**The formation energy and volume per atom of crystals that contain niobium**

This table collects the calculated formation energy and volume per atom of 14 crystals that contain niobium. All values come from PBEsol calculations carried out in VASP. Calculations of this kind do not show whether all of these crystals can be made, and some of them exist only on paper.

```json
[
  {"crystal": "Ti2NbVO8 (C2/m)", "formation energy (eV/atom)": -2.869, "volume per atom (Å³)": 10.579},
  {"crystal": "TiTaNbVO8 (Pm)", "formation energy (eV/atom)": -2.789, "volume per atom (Å³)": 11.028},
  {"crystal": "MgNbO3 (cubic perovskite)", "formation energy (eV/atom)": -2.283, "volume per atom (Å³)": 12.387},
  {"crystal": "Nb4TlO5F (P4/mmm)", "formation energy (eV/atom)": -2.233, "volume per atom (Å³)": 13.197},
  {"crystal": "Zr3HfNb2N6 (P3m1)", "formation energy (eV/atom)": -1.718, "volume per atom (Å³)": 11.271},
  {"crystal": "Zr2TiNb2N5 (R-3m)", "formation energy (eV/atom)": -1.655, "volume per atom (Å³)": 10.759},
  {"crystal": "Ta5NbCo2S12 (P321)", "formation energy (eV/atom)": -1.105, "volume per atom (Å³)": 15.991},
  {"crystal": "Zr3Nb5Si8 (Pm)", "formation energy (eV/atom)": -0.775, "volume per atom (Å³)": 15.887},
  {"crystal": "LiNbP2 (R-3m)", "formation energy (eV/atom)": -0.595, "volume per atom (Å³)": 16.264},
  {"crystal": "Nb3Cr3Si2 (R32)", "formation energy (eV/atom)": -0.343, "volume per atom (Å³)": 13.705},
  {"crystal": "TaNb4As5 (C2/m)", "formation energy (eV/atom)": -0.321, "volume per atom (Å³)": 17.858},
  {"crystal": "Ta2Nb3As5 (C2/m)", "formation energy (eV/atom)": -0.275, "volume per atom (Å³)": 18.486},
  {"crystal": "Nb3In (P4/mmm)", "formation energy (eV/atom)": -0.047, "volume per atom (Å³)": 18.305},
  {"crystal": "NbCrPb (P-62m)", "formation energy (eV/atom)": 0.571, "volume per atom (Å³)": 18.011}
]
```

There is a general tendency for a higher formation energy to be accompanied by a larger volume per atom. Compare Zr2TiNb2N5 with MgNbO3: the formation energy is -1.655 eV/atom for Zr2TiNb2N5 and -2.283 eV/atom for MgNbO3, so higher for Zr2TiNb2N5, whereas the volume per atom of Zr2TiNb2N5, 10.759 Å³, is smaller than that of MgNbO3, 12.387 Å³. Another exception is found for Nb3Cr3Si2 and Ta5NbCo2S12. Of the two, Nb3Cr3Si2 has the higher formation energy, at -0.343 eV/atom against -1.105 eV/atom, but its volume per atom (13.705 Å³) is smaller than that of Ta5NbCo2S12 (15.991 Å³).